## Ionisation energy, minimum direct gap and electron affinity of films with (010) faces

For each of 17 films with (010) faces, the ionisation energy, minimum direct gap and electron affinity were calculated with HSE06, using VASP, and are entered in the table. These calculations use geometries relaxed earlier with r2SCAN.

| crystal | crystal structure | film | ionisation energy (eV) | minimum direct gap (eV) | electron affinity (eV) |
|---|---|---|---|---|---|
| In3Sb2As(010) | Imm2 | 20.3 Å | 4.92 | 0.708 | 4.21 |
| PbO2(010) | Pbcn | 14.8 Å | 8.42 | 1.122 | 7.38 |
| AlIn2SbP2(010) | Imm2 | 6.4 Å | 4.96 | 1.177 | 4.56 |
| Sn2Te5(010) | C2/m | 8.6 Å | 5.03 | 1.256 | 3.89 |
| HfTiS4(010) | Cmmm | 8.4 Å | 6.81 | 1.343 | 5.48 |
| Ge2TeSe(010) | Cm | 8.1 Å | 5.21 | 1.445 | 3.95 |
| Al4Sb2AsP(010) | Cm | 10.4 Å | 5.40 | 1.472 | 4.26 |
| GaIn2SbAs2(010) | Cm | 8.6 Å | 5.14 | 1.557 | 3.58 |
| Sc2GeTe3Se(010) | Imm2 | 5.8 Å | 4.98 | 1.735 | 3.83 |
| MgCd3O4(010) | Amm2 | 8.6 Å | 6.15 | 1.935 | 4.22 |
| Sc4InN5(010) | Immm | 4.5 Å | 4.37 | 2.190 | 2.20 |
| AlGa3PN3(010) | Cm | 8.3 Å | 5.66 | 2.296 | 3.37 |
| MgGeP2(010) | Pna2_1 | 16.3 Å | 5.89 | 2.411 | 3.80 |
| Si2GeN4(010) | P2_1/m | 5.9 Å | 6.95 | 2.913 | 4.04 |
| Na3In2CoO6(010) | C2/m | 14.1 Å | 5.63 | 2.959 | 2.73 |
| AlBN2(010) | Pmc2_1 | 5.0 Å | 6.90 | 4.087 | 3.52 |
| NbAlO4(010) | Pbcn | 16.9 Å | 7.89 | 4.217 | 3.73 |

In crystals whose electron affinity is larger, the minimum direct gap is mostly smaller. Compare Si2GeN4(010) with GaIn2SbAs2(010): Si2GeN4(010) has the larger electron affinity (4.04 eV against 3.58 eV) but the larger minimum direct gap (2.913 eV against 1.557 eV). NbAlO4(010) and Sc4InN5(010) also go against the trend. NbAlO4(010) has the larger electron affinity (3.73 eV against 2.20 eV), yet its minimum direct gap is larger (4.217 eV against 2.190 eV).